Density of states near the Fermi level, distance to the site's neighbours and change in volume per atom in point defects in crystals that contain aluminium

This table gives calculated values of the density of states near the Fermi level, distance to the site's neighbours and change in volume per atom for 10 point defects in crystals that contain aluminium. The calculations were carried out with PBE in GPAW 26.7.0.

```
crystal      crystal structure                                           defect  DOS within 0.4 eV of the Fermi level (states/eV per atom)  mean distance to neighbours (Å)  change in volume (%)
ZnAl2                    P-3m1   25% Ga, −3% biaxial strain in the (0001) plane                                                       0.36                             2.86                  2.01
Zn2Al5                    C2/m                                            4% Ge                                                       0.36                             2.88                  0.59
Al3Ag                   P4/mmm  4.17% Si, −1% biaxial strain in the (001) plane                                                       0.31                             2.85                  0.19
Al5Co2                    C2/m                                           25% Fe                                                       0.44                             2.66                  0.00
Al                         fcc                                         1.85% Pb                                                       0.37                             2.99                  2.02
VAl                     P4/mmm                                           25% Ga                                                       0.76                             2.73                 -0.44
AlGa3Bi2As2                 Pm                                         16.7% Si                                                       0.18                             2.63                  0.31
TiNbAlC                  P-6m2                                          12.5% N                                                       0.37                             2.14                 -0.46
NbAl3Pt2                Pmc2_1                                           25% Pd                                                       0.46                             2.76                  0.02
Al5Cu2Ag5                 P3m1                                           20% Pb                                                       0.37                             3.40                  9.70
```

As a rule, though not without exceptions, the crystals whose change in volume per atom is larger are also those whose distance to the site's neighbours is larger. Not every pair follows this rule. With 0.31 % against -0.44 %, AlGa3Bi2As2 with 16.7% Si has a larger change in volume per atom than VAl with 25% Ga, but its distance to the site's neighbours is smaller: 2.63 Å compared with 2.73 Å.